**Results for sheets that contain selenium: band gap, electron affinity and ionisation energy**

Calculated band gap, electron affinity and ionisation energy for 9 sheets that contain selenium are tabulated here. Method: LDA, program: GPAW. Geometries come from an earlier relaxation with r2SCAN+D3(BJ).

| crystal | form | band gap (eV) | electron affinity (eV) | ionisation energy (eV) |
|---|---|---|---|---|
| BiSbSe3 | 3 layers | 0.26 | 5.36 | 5.618 |
| PtSeS | 4 layers | 0.28 | 5.46 | 5.736 |
| ZrSe3 | 2 layers | 0.28 | 5.13 | 5.408 |
| ZrHfSe4 | 2 layers | 0.30 | 5.45 | 5.752 |
| BiSb3Se6 | 2 layers | 0.30 | 5.32 | 5.620 |
| ZrHf2Se6 | 2 layers | 0.33 | 5.41 | 5.737 |
| Bi2TeSe2 | turned 180°, Se over Te | 0.70 | 5.11 | 5.815 |
| In4Se3S | 2 layers | 1.04 | 4.68 | 5.714 |
| TeSeO6 | 2 layers | 2.41 | 6.84 | 9.246 |

Of all entries, TeSeO6 has the highest ionisation energy at 9.246 eV, while ZrSe3 has the lowest at 5.408 eV. The ionisation energy and the band gap tend to rise together, with some exceptions. Not every pair follows this. For ZrHfSe4 the ionisation energy is 5.752 eV, for In4Se3S it is 5.714 eV, yet the band gap of ZrHfSe4, at 0.30 eV, is smaller than the 1.04 eV of In4Se3S. BiSb3Se6 and PtSeS give one more exception. Although the ionisation energy of PtSeS is higher (5.736 eV compared with 5.620 eV), the band gap of PtSeS is smaller: 0.28 eV compared with 0.30 eV for BiSb3Se6.